## Worked example: density and mean nearest-neighbour distance of crystals of three elements

This exercise uses 16 crystals of three elements. Their density and mean nearest-neighbour distance come from calculations with PBEsol in Quantum ESPRESSO 7.5. The mean atomic mass is not a calculated result. It follows from the formula.

```
crystal	structure	mean atomic mass (u)	density (g/cm³)	mean nearest-neighbour distance (Å)
Pt2Bi3P	P2_1	174.68	12.8	2.57
Au6Si2C	P-62m	138.89	14.2	2.46
CsPbBr3	Amm2	115.96	4.9	3.11
Ga4InSb5	R3m	100.25	5.6	2.66
KGaIn2	F-43m	84.62	5.5	3.21
Hf3TiN4	P2_1/m	79.92	12.1	2.18
Al2In3As5	Imm2	77.30	5.0	2.51
AlIn3P4	Pm	61.92	4.3	2.45
RuMo7N8	P-3m1	55.30	9.4	2.14
Ga6AsP5	P-4m2	54.01	4.4	2.36
Zr4MoC5	R-3m	52.09	7.1	2.28
Mg6SbAs3	Cm	49.24	3.7	2.68
CsAsF6	R-3m	40.23	3.7	1.96
ZrTi3N4	C2/m	36.36	6.1	2.10
Li2GeS3	Cc	30.45	2.5	2.26
LiCuO2	C2/m	25.62	4.6	1.90
```

Of all the crystals, KGaIn2 has the largest mean nearest-neighbour distance. It is 3.21 Å. At the other end stands LiCuO2, with 1.90 Å. Sort the crystals by mean nearest-neighbour distance. The mean atomic mass then mostly grows as well. So a larger mean nearest-neighbour distance tends to mean a higher mean atomic mass.

Compare Mg6SbAs3 and Hf3TiN4. The mean nearest-neighbour distance is larger for Mg6SbAs3, 2.68 Å against 2.18 Å. Still, the mean atomic mass of Mg6SbAs3 is lower, 49.24 u against 79.92 u. A similar mean nearest-neighbour distance does not mean a similar mean atomic mass. Au6Si2C and AlIn3P4 show this. Their mean nearest-neighbour distance values are 2.46 Å and 2.45 Å. Their mean atomic mass values are 138.89 u and 61.92 u.